**Calculated band gap and birefringence for crystals of four elements**

What follows are calculated band gap and birefringence for 13 crystals of four elements. I did the calculations in the unnamed code at the r2SCAN+D3(BJ) level.

\begin{tabular}{lrrr}
\hline
crystal & structure & band gap (eV) & birefringence, extraordinary less ordinary index \\
\hline
SrPtTeO6 & P312 & 2.74 & -0.39 \\
BaBiAsO6 & P312 & 2.26 & -0.27 \\
YScV2O8 & I-4 & 2.87 & -0.12 \\
Ba3SrNb2O9 & P-3m1 & 3.46 & -0.07 \\
Mg2AlAgS4 & I-42m & 3.01 & -0.06 \\
Sc2GaInO6 & R3 & 4.03 & -0.05 \\
LaYAl2O6 & R32 & 5.06 & -0.03 \\
Ba2ZrPdO6 & Fm-3m & 1.50 & 0.00 \\
Sr2SiGeO6 & Fm-3m & 2.23 & 0.00 \\
Sr2ZrPdO6 & Fm-3m & 1.77 & 0.00 \\
Ba2LaSbO6 & Fm-3m & 4.96 & 0.00 \\
CuBC4N4 & P-43m & 3.48 & 0.00 \\
Al3Ga2InN6 & P31m & 2.68 & 0.04 \\
\hline
\end{tabular}

Al3Ga2InN6 comes out on top in birefringence at 0.04, while SrPtTeO6 sits at the bottom with -0.39. I can't find any clear relation between band gap and birefringence in this table. Although BaBiAsO6 and Sr2SiGeO6 are about level in band gap, at 2.26 eV and 2.23 eV, they are well apart in birefringence, at -0.27 and 0.00.